We used UPET with PET-MAD-S 1.6+D3(BJ) to calculate the densities of 9 crystals that contain titanium. The table shows what came out. Unlike the other columns, the mean atomic mass is taken from the formula and not from the calculations.

| crystal | structure | mean atomic mass (u) | density (g/cm³) |
|---|---|---|---|
| Li2TiF6 | P4_2/mnm | 19.5 | 3.1 |
| ZrTiS4 | P3m1 | 44.6 | 3.5 |
| ZrTi3O8 | P-4m2 | 30.2 | 4.2 |
| TiIN | Pmmn | 62.9 | 5.1 |
| Zr2HfTiO8 | Immm | 44.7 | 6.1 |
| ZrHfTiGeO8 | I-4 | 43.2 | 6.9 |
| HfTiO4 | P2_1 | 48.4 | 7.6 |
| TiCoSb | half-Heusler | 76.2 | 7.7 |
| Hf3TiO8 | P-4m2 | 59.3 | 9.2 |

Crystals with a higher mean atomic mass mostly also have a higher density. This does not hold for TiIN and ZrHfTiGeO8, though: the mean atomic mass of TiIN is higher (62.9 u compared with 43.2 u), yet its density is lower than that of ZrHfTiGeO8 (5.1 g/cm³ compared with 6.9 g/cm³). Density is the mean atomic mass over the volume per atom. For TiIN the atoms are heavier than for ZrHfTiGeO8, but they also take up more room (20.4 Å³ against 10.5 Å³), and this is why TiIN ends up less dense. On average, the density is 7.4 g/cm³ for the 4 crystals that contain hafnium and 4.7 g/cm³ for the rest. Although ZrTiS4 and Zr2HfTiO8 are very close in mean atomic mass, at 44.6 u and 44.7 u, their densities of 3.5 g/cm³ and 6.1 g/cm³ are far apart.